Band gap, mean nearest-neighbour distance and formation energy of crystals of space group C2/m

The band gap, mean nearest-neighbour distance and formation energy given below for 8 crystals of space group C2/m were obtained from r2SCAN+D3(BJ) calculations performed with the unnamed plane-wave code. We note that the mean atomic mass follows from the composition and was not computed.

| crystal | band gap (eV) | mean atomic mass (u) | mean nearest-neighbour distance (Å) | formation energy (eV/atom) |
|---|---|---|---|---|
| Al2Ga2SnO8 | 3.79 | 33.9 | 1.8358 | −2.5112 |
| YAl4N5 | 2.28 | 26.7 | 2.0017 | −1.4418 |
| YGa4N5 | 2.03 | 43.8 | 2.0587 | −0.5503 |
| CuCl2 | 0.68 | 44.8 | 2.2772 | −0.7641 |
| Ga2SeS4 | 1.66 | 49.5 | 2.2870 | −0.5722 |
| YIn4N5 | 0.91 | 61.8 | 2.2954 | −0.4187 |
| ZrHfV2Se8 | 0.00 | 83.6 | 2.5625 | −1.1459 |
| BiAsTe3 | 0.35 | 133.3 | 2.9064 | −0.0936 |

In most cases, a crystal whose mean nearest-neighbour distance is larger also has a mean atomic mass that is higher. A comparison of YAl4N5 and Al2Ga2SnO8 runs against this tendency. YAl4N5 has the larger mean nearest-neighbour distance of the two (2.0017 Å against 1.8358 Å), while its mean atomic mass (26.7 u) is lower than that of Al2Ga2SnO8 (33.9 u). The values YAl4N5 2.0017 Å, YGa4N5 2.0587 Å, YIn4N5 2.2954 Å show a monotonic increase in the mean nearest-neighbour distance as the varying element descends its group. BiAsTe3 shows the largest mean nearest-neighbour distance of all entries, 2.9064 Å. At the other end of the range lies Al2Ga2SnO8, with 1.8358 Å.